### Calculated values: formation energy and elastic constant C12 of crystals of two elements

The table lists the formation energy and elastic constant C12 of 9 crystals of two elements, calculated with r2SCAN in GPAW.

```json
[
  {"crystal": "LaBi", "structure": "rock salt", "formation energy (eV/atom)": -1.32, "C12 (GPa)": 15},
  {"crystal": "SrB6", "structure": "Pm-3m", "formation energy (eV/atom)": -0.52, "C12 (GPa)": 13},
  {"crystal": "PdS", "structure": "P4_2/mmc", "formation energy (eV/atom)": -0.47, "C12 (GPa)": 46},
  {"crystal": "PdAs2", "structure": "Pa-3", "formation energy (eV/atom)": -0.35, "C12 (GPa)": 56},
  {"crystal": "VCl", "structure": "rock salt", "formation energy (eV/atom)": -0.29, "C12 (GPa)": 23},
  {"crystal": "MgAg", "structure": "CsCl type", "formation energy (eV/atom)": -0.22, "C12 (GPa)": 63},
  {"crystal": "ZnAg", "structure": "CsCl type", "formation energy (eV/atom)": -0.03, "C12 (GPa)": 105},
  {"crystal": "NiH", "structure": "rock salt", "formation energy (eV/atom)": 0.00, "C12 (GPa)": 179},
  {"crystal": "InAg", "structure": "CsCl type", "formation energy (eV/atom)": 0.05, "C12 (GPa)": 71}
]
```

Among the crystals listed, NiH has the highest elastic constant C12, at 179 GPa, and SrB6 the lowest elastic constant C12, at 13 GPa. The elastic constant C12 and the formation energy tend to rise together in this table. LaBi has a higher elastic constant C12 than SrB6 (15 GPa against 13 GPa), yet its formation energy is lower, at −1.32 eV/atom against −0.52 eV/atom.